We calculated the volume per atom, degree of spin polarisation near the Fermi level and density of states near the Fermi level of 11 crystals of space group P4/mmm with PBEsol in VASP and give the results in the table. The column for mean atomic mass is taken from the formula alone.

```
crystal     mean atomic mass (u)  volume per atom (Å³)  degree of spin polarisation (%)  DOS within 0.2 eV of the Fermi level (states/eV per atom)
BaMn2SnO6                     46                 11.31                               84                                                        0.2
ScRuBi2O6                     66                 12.57                               26                                                        0.4
KCeCo2O6                      39                 10.53                               51                                                        0.5
Ti2Al5Co                      36                 14.53                               23                                                        0.6
Na5NiSO2                      26                 18.43                              100                                                        0.6
La2NbCoS6                     62                 19.38                               16                                                        0.6
MgFeCo2                       50                 12.09                               20                                                        0.8
HfFe2W                       119                 14.00                               62                                                        0.8
CoNi2PtMo4                    94                 13.26                                4                                                        0.8
FeNiPd2                       82                 12.94                               64                                                        0.8
MnFe6Ge                       58                 10.97                               21                                                        1.1
```

Knowing the volume per atom of a crystal in this set says little about its mean atomic mass. No crystal here has a volume per atom above that of La2NbCoS6, which is 19.38 Å³, and none has one below that of KCeCo2O6, which is 10.53 Å³.